This table covers 16 point defects in crystals that contain oxygen. The columns give change in volume per atom and maximum gap near the Fermi level, calculated with PBE using VASP 6.6.1.

| crystal | crystal structure | defect | change in volume (%) | max. gap near the Fermi level (eV) |
|---|---|---|---|---|
| Y3ScO6 | R3 | Cd-doped, cell of 30 atoms | 0.204 | 3.9 |
| ZrHf2TiO8 | I-4 | Si-doped, cell of 48 atoms | -0.716 | 3.3 |
| Al2O3 | R-3 | 6.25% Ge | 3.205 | 3.2 |
| LaAgO2 | R-3m | Ba-doped, cell of 28 atoms | 2.201 | 2.9 |
| YScTa2O8 | P2 | N-doped, cell of 24 atoms | 1.047 | 2.7 |
| Al3GaO6 | R3 | 16.7% Sn | 7.767 | 2.5 |
| SrTi2PbO6 | I4mm | Nb-doped, cell of 30 atoms | -2.128 | 2.0 |
| Li6Hf2O7 | C2/c | V-doped, cell of 30 atoms | -3.686 | 1.7 |
| MgSn2PbO6 | R3 | Cl-doped, cell of 30 atoms | 5.647 | 1.5 |
| SiGeO4 | Cmmm | 25% Sb | 8.806 | 1.3 |
| InGaZnO4 | R3m | 6.25% F | 2.258 | 1.0 |
| In2O3 | Ia-3 | Sn-doped, cell of 40 atoms | 0.582 | 0.8 |
| La3Si2N3O4 | Immm | 25% F | 4.213 | 0.7 |
| MgCdSn2O6 | R3 | Ag-doped, cell of 40 atoms | 2.153 | 0.5 |
| GaInCu2O4 | P-3m1 | Zn-doped, cell of 32 atoms | 0.926 | 0.5 |
| MgZn3O4 | P-43m | 16.7% Cu | -0.410 | 0.4 |

Of all entries, SiGeO4 with 25% Sb has the largest change in volume per atom (8.806 %). V-doped Li6Hf2O7 has the smallest (-3.686 %). No clear pattern links the maximum gap near the Fermi level to the change in volume per atom in this set.